With PBEsol in the unnamed plane-wave code, the mean nearest-neighbour distance, elastic constant C33 and longitudinal speed of sound were calculated for 8 crystals of two elements. The table collects the results.

| crystal | mean nearest-neighbour distance (Å) | C33 (GPa) | longitudinal speed of sound (km/s) |
|---|---|---|---|
| Th2Sn (I4/mcm) | 3.210 | 114.7 | 3.5 |
| ScCu (CsCl type) | 2.779 | 168.3 | 5.4 |
| AlCu8 (I4/mmm) | 2.522 | 197.0 | 5.3 |
| AlPd8 (I4/mmm) | 2.700 | 239.2 | 4.9 |
| NbP (I4_1md) | 2.519 | 277.7 | 7.3 |
| Ag2Pd7 (P-31m) | 2.746 | 290.0 | 4.7 |
| V7Ni (I4/mmm) | 2.513 | 312.0 | 6.6 |
| LiPt5 (P6/mmm) | 2.696 | 427.0 | 4.3 |

On the whole, longitudinal speed of sound and mean nearest-neighbour distance move in opposite directions: where the longitudinal speed of sound is higher, the mean nearest-neighbour distance tends to be smaller. One exception is ScCu: its longitudinal speed of sound is higher than that of LiPt5 (5.4 km/s against 4.3 km/s), yet its mean nearest-neighbour distance is larger, at 2.779 Å against 2.696 Å. Of all entries, Th2Sn has the largest mean nearest-neighbour distance (3.210 Å) and V7Ni the smallest (2.513 Å).